## Point defects in crystals that contain tin: distance to the site's neighbours and change in volume per atom

For 11 point defects in crystals that contain tin, the distance to the site's neighbours and change in volume per atom were calculated with PBEsol using VASP, and the results are collected in the table below.

```
crystal     crystal structure                                                             defect  mean distance to neighbours (Å)  change in volume (%)
Si5SnC6                    R3                                                             20% Sb                           2.1257                   8.5
SiGe2Sn                 P-4m2                                                             25% Sb                           2.7326                   6.8
Si5Ge6Sn                 Pmm2                                         Bi-doped, cell of 24 atoms                           2.7620                   3.0
Mg2SiSnN4                 I-4                      10% In, +3% biaxial strain in the (001) plane                           2.2390                   1.9
SnPb5Se3S3                 Cm                                         Cl-doped, cell of 24 atoms                           3.0690                   1.3
HfSnO4                   Cmmm  Sb-doped, +3% biaxial strain in the (001) plane, cell of 24 atoms                           2.1317                   0.6
SrSnP                  P4/nmm                                                             25% Sb                           2.4556                   0.2
K2Sn2O3                 I2_13                                         Bi-doped, cell of 28 atoms                           2.1660                  -0.2
Cu3AuSn4                 Cmce                                                           6.25% In                           2.7458                  -0.3
Sn4Te3Se                 C2/m                                                           12.5% Al                           2.8754                  -3.2
BaSnO3       cubic perovskite                                                              25% V                           1.9688                  -3.5
```

The distance to the site's neighbours and the change in volume per atom do not appear to be related in any consistent way here. A mean distance to the site's neighbours of 2.0888 Å is found for the 3 crystals that contain oxygen, and one of 2.6256 Å for those that do not.